Crystals that contain titanium: densities of states near the Fermi level

We calculated the densities of states near the Fermi level of 12 crystals that contain titanium with SCAN, using VASP, and collected the results in the table. The crystal structures were relaxed beforehand with another method, PBEsol. You can get the mean atomic mass from the formula alone, without any calculation of the crystal.

\begin{tabular}{lrr}
\hline
crystal & mean atomic mass (u) & DOS within 0.2 eV of the Fermi level (states/eV per atom) \\
\hline
Ti3CN2 (Immm) & 30.6 & 0.3 \\
TiSi2 (Fddd) & 34.7 & 0.3 \\
YTiO3 (cubic perovskite) & 37.0 & 0.4 \\
TiInO3 (R3c) & 42.1 & 0.6 \\
Ti3NbAl4 (P4/mmm) & 43.1 & 0.6 \\
La2Ti2SO5 (P4/mmm) & 48.6 & 0.4 \\
HfTi2C3 (I4/mmm) & 51.7 & 0.1 \\
HfTiNbN3 (P3m1) & 60.2 & 0.4 \\
Ti2Al3RhRu4 (P4mm) & 68.4 & 0.5 \\
Ti4Cu3Ir (P4/mmm) & 71.8 & 1.1 \\
CaTi2Pb2 (P4/nmm) & 110.0 & 1.4 \\
Ti2AuPt (P4/mmm) & 121.9 & 1.2 \\
\hline
\end{tabular}

Among these crystals, HfTi2C3 has the lowest density of states near the Fermi level (0.1 states/eV per atom) and CaTi2Pb2 the highest (1.4 states/eV per atom). Where the density of states near the Fermi level is higher, the mean atomic mass is usually higher too. Not every pair follows this. For YTiO3 and HfTi2C3 the density of states near the Fermi level is 0.4 states/eV per atom and 0.1 states/eV per atom, and the mean atomic mass is 37.0 u and 51.7 u, so YTiO3 has the higher density of states near the Fermi level but the lower mean atomic mass.